**Data set on point defects in crystals that contain silicon: distance to the site's neighbours, change in volume per atom and substitution energy**

In the table, 9 point defects in crystals that contain silicon are listed together with their distance to the site's neighbours, change in volume per atom and substitution energy, obtained from LDA calculations performed in VASP.

```
crystal    crystal structure                                                            defect  mean distance to neighbours (Å)  change in volume (%)  substitution energy (eV)
SiGeO4                  Cmmm                                        In-doped, cell of 24 atoms                            2.043                   5.3                       3.5
Si2N2O                Cmc2_1                                         F-doped, cell of 30 atoms                            1.859                   2.2                       4.0
Si5GeN8                  I-4                                        Ga-doped, cell of 28 atoms                            1.908                   1.9                       2.9
Si2Ge                   P3m1                                        Bi-doped, cell of 36 atoms                            2.633                   1.7                       1.6
Si                  I4_1/amd                                        In-doped, cell of 48 atoms                            2.749                   1.5                       0.6
Mg2SiSnN4                I-4                                        Ge-doped, cell of 32 atoms                            1.856                   1.3                       2.4
Hf2SiSnO8              I-4m2                                        Zr-doped, cell of 48 atoms                            1.915                   0.2                      -5.0
SiC                   I4/mmm  N-doped, +2% biaxial strain in the (001) plane, cell of 32 atoms                            2.064                   0.1                      -2.5
Si9Ge                    R3m                                        As-doped, cell of 40 atoms                            2.420                   0.0                       0.3
```

Of the crystals listed, In-doped SiGeO4 has the largest change in volume per atom, 5.3 %, and As-doped Si9Ge has the smallest change in volume per atom, 0.0 %. In general, the change in volume per atom is larger where the substitution energy is higher.

A counterexample is As-doped Si9Ge, whose substitution energy (0.3 eV) is higher than that of Zr-doped Hf2SiSnO8 (-5.0 eV) but whose change in volume per atom (0.0 %) is smaller than the value for Zr-doped Hf2SiSnO8 (0.2 %). A mean change in volume per atom of 2.6 % is obtained for the 3 crystals that contain oxygen, compared with 1.1 % for the others. The defects are neutral, and their energies refer to atoms exchanged with the pure elements.